Data set of work function, mean nearest-neighbour distance and surface energy for films that contain nickel

This data set lists the work function, mean nearest-neighbour distance and surface energy of 11 films that contain nickel, all calculated with PBEsol in VASP.

<table>
<tr><th>crystal</th><th>crystal structure</th><th>film</th><th>work function (eV)</th><th>mean nearest-neighbour distance (Å)</th><th>surface energy (J/m²)</th></tr>
<tr><td>Cd3Ni(111)</td><td>Cu3Au type</td><td>7.1 Å</td><td>4.48</td><td>2.7804</td><td>0.74</td></tr>
<tr><td>LuZnInNi(110)</td><td>F-43m</td><td>6.9 Å</td><td>3.97</td><td>2.6643</td><td>1.21</td></tr>
<tr><td>Al3Ni(010)</td><td>C2/m</td><td>4.2 Å</td><td>4.49</td><td>2.5898</td><td>1.45</td></tr>
<tr><td>Al2Ni(001)</td><td>Immm</td><td>12.0 Å</td><td>4.17</td><td>2.5374</td><td>1.70</td></tr>
<tr><td>MgGaNi2(110)</td><td>Heusler</td><td>4.1 Å</td><td>3.85</td><td>2.4614</td><td>1.22</td></tr>
<tr><td>FeNi2Pt(110)</td><td>Imma</td><td>4.2 Å</td><td>5.25</td><td>2.4451</td><td>2.08</td></tr>
<tr><td>ZrTiNiSi3(010)</td><td>Amm2</td><td>3.7 Å</td><td>4.26</td><td>2.3989</td><td>1.79</td></tr>
<tr><td>NiPdSi4(11-20)</td><td>R-3m</td><td>5.9 Å</td><td>5.04</td><td>2.3507</td><td>1.27</td></tr>
<tr><td>CaNi2P2(100)</td><td>I4/mmm</td><td>7.7 Å</td><td>3.94</td><td>2.3291</td><td>1.38</td></tr>
<tr><td>Ni7RuSi4(100)</td><td>C2/m</td><td>15.2 Å</td><td>4.47</td><td>2.3026</td><td>2.20</td></tr>
<tr><td>NiSi(100)</td><td>Pnma</td><td>7.7 Å</td><td>4.90</td><td>2.2625</td><td>2.44</td></tr>
</table>

Looking at the surface energy and the mean nearest-neighbour distance side by side, one tends to fall as the other rises. Compare Al2Ni(001) with NiPdSi4(11-20). Although Al2Ni(001) has the higher surface energy (1.70 J/m², against 1.27 J/m² for NiPdSi4(11-20)), its mean nearest-neighbour distance of 2.5374 Å is larger than the 2.3507 Å of NiPdSi4(11-20). FeNi2Pt(110) and CaNi2P2(100) also go against the tendency. Of the two, FeNi2Pt(110) has the higher surface energy (2.08 J/m² versus 1.38 J/m²), and still its mean nearest-neighbour distance is larger, with 2.4451 Å for FeNi2Pt(110) against 2.3291 Å for CaNi2P2(100). For the 4 crystals in the table that contain silicon, the surface energy averages 1.93 J/m², while the remaining crystals average 1.40 J/m².